### Crystals of space group Pmm2 that contain nitrogen and their calculated lattice parameter a and density

Using the unnamed code with r2SCAN, the lattice parameter a and density were calculated for 21 crystals of space group Pmm2 that contain nitrogen, and the results are collected below.

| crystal | a (Å) | density (g/cm³) |
|---|---|---|
| Al3InN4 | 3.1833 | 4.53 |
| Y2Sc3Al3N8 | 3.1120 | 4.69 |
| Al2GaInN4 | 3.2113 | 5.18 |
| Y2Sc3Al2InN8 | 3.1694 | 5.26 |
| Y2Sc3AlIn2N8 | 3.2269 | 5.80 |
| Y2Sc3In3N8 | 3.2929 | 6.29 |
| AlIn5N6 | 3.4458 | 6.48 |
| AlGaBiN | 3.2473 | 6.81 |
| AlGa3Bi3N | 3.3814 | 7.24 |
| VMoN2 | 2.7320 | 7.81 |
| Nb2CN | 2.8605 | 7.86 |
| ZrHfTi2N4 | 3.0557 | 8.18 |
| HfTi2MoN4 | 2.9592 | 8.73 |
| TaVCN | 2.7674 | 10.68 |
| HfTi2Ta2NbN6 | 3.0930 | 10.73 |
| NbWCN | 2.8524 | 11.76 |
| Ta2NbRuN4 | 2.9518 | 11.88 |
| TaMoN2 | 2.8625 | 12.13 |
| TaWMo2N4 | 2.8858 | 12.37 |
| WMoN2 | 2.8530 | 12.60 |
| TaWN2 | 2.8809 | 15.58 |

Crystals with a larger lattice parameter a tend to have a lower density. The tendency does not hold for AlGa3Bi3N compared with Y2Sc3Al3N8. Although the lattice parameter a of AlGa3Bi3N is larger, 3.3814 Å as opposed to 3.1120 Å, its density of 7.24 g/cm³ is higher than the 4.69 g/cm³ of Y2Sc3Al3N8. Of all entries, the lattice parameter a is largest for AlIn5N6, at 3.4458 Å, and smallest for VMoN2, at 2.7320 Å. For the 8 crystals that contain aluminium, the lattice parameter a averages 3.2472 Å. The remaining crystals average 2.9267 Å. Nb2CN and TaWMo2N4 have nearly the same lattice parameter a (2.8605 Å and 2.8858 Å) but clearly different values of density (7.86 g/cm³ and 12.37 g/cm³).